This table collects our vdW-DF results for the band gap and effective hole mass of 6 crystals of space group R3 that contain oxygen. We run all calculations in SIESTA 5.4.2. We relax the crystal structures with PBEsol before these calculations.

```
crystal      band gap (eV)  hole mass (mₑ)
ScAl2Ga5O12            3.6             2.3
Li2TaNbO6              3.5             2.1
NaLiTa2O6              3.3             2.7
YAl2Ga5O12             3.2             3.4
Li2TaVO6               2.4             2.0
Al2Ga5BiO12            2.2             2.7
```

- For these crystals, the band gap tells us little about the effective hole mass: the two show no clear relation.
- Among the crystals that contain tantalum, 3 in all, the mean effective hole mass is 2.3 mₑ. For the rest it is 2.8 mₑ.
- YAl2Ga5O12 has the largest effective hole mass in the table, 3.4 mₑ, and Li2TaVO6 has the smallest effective hole mass, 2.0 mₑ.